### Calculated Debye temperature, elastic constant C11 and longitudinal speed of sound of crystals that contain chlorine

The following 14 crystals that contain chlorine are shown with Debye temperature, elastic constant C11 and longitudinal speed of sound. The calculations used PET-OMat-S and were run in UPET.

```
crystal            structure  elastic Debye temperature (K)  C11 (GPa)  longitudinal speed of sound (km/s)
Rb2PtCl6               Fm-3m                          152.7       21.5                                 2.5
K2PtCl6                Fm-3m                          167.7       21.7                                 2.7
K6MnCl8                Fm-3m                          220.8       32.6                                 3.8
RbKLiInCl6             F-43m                          216.0       32.9                                 3.6
Li6VBr2Cl6             Fm-3m                          288.4       39.8                                 4.1
CsSnCl3     cubic perovskite                          169.1       48.1                                 3.2
CsPbCl3     cubic perovskite                          153.4       49.0                                 3.0
NaLiCl2               P4/mmm                          345.2       49.5                                 4.9
BaClF                 P4/nmm                          233.5       67.9                                 3.8
CaClF                 P4/nmm                          360.6       95.7                                 5.2
Co2PCl                 P-4m2                          319.9       97.5                                 4.7
Co2NCl                  P3m1                          332.4      124.6                                 4.8
Pt2NCl                 P-4m2                          192.3      173.4                                 3.6
Zr2NCl                 P-6m2                          474.0      255.7                                 5.9
```

- Crystals with a higher elastic constant C11 mostly have a higher longitudinal speed of sound too.
- Pt2NCl and NaLiCl2 go against this. The elastic constant C11 of Pt2NCl is higher, 173.4 GPa against 49.5 GPa. Yet its longitudinal speed of sound is lower, 3.6 km/s against 4.9 km/s.
- CsPbCl3 against K6MnCl8 is a further exception. For CsPbCl3 the elastic constant C11 is 49.0 GPa, for K6MnCl8 it is 32.6 GPa, so CsPbCl3 has the higher elastic constant C11. The longitudinal speed of sound of CsPbCl3 is 3.0 km/s, which is lower than 3.8 km/s.
- Zr2NCl has the highest elastic constant C11 in the table, 255.7 GPa. Rb2PtCl6 has the lowest elastic constant C11, 21.5 GPa.
- For elastic constant C11, CsPbCl3 and NaLiCl2 are close, at 49.0 GPa and 49.5 GPa. For longitudinal speed of sound they are far apart, at 3.0 km/s and 4.9 km/s.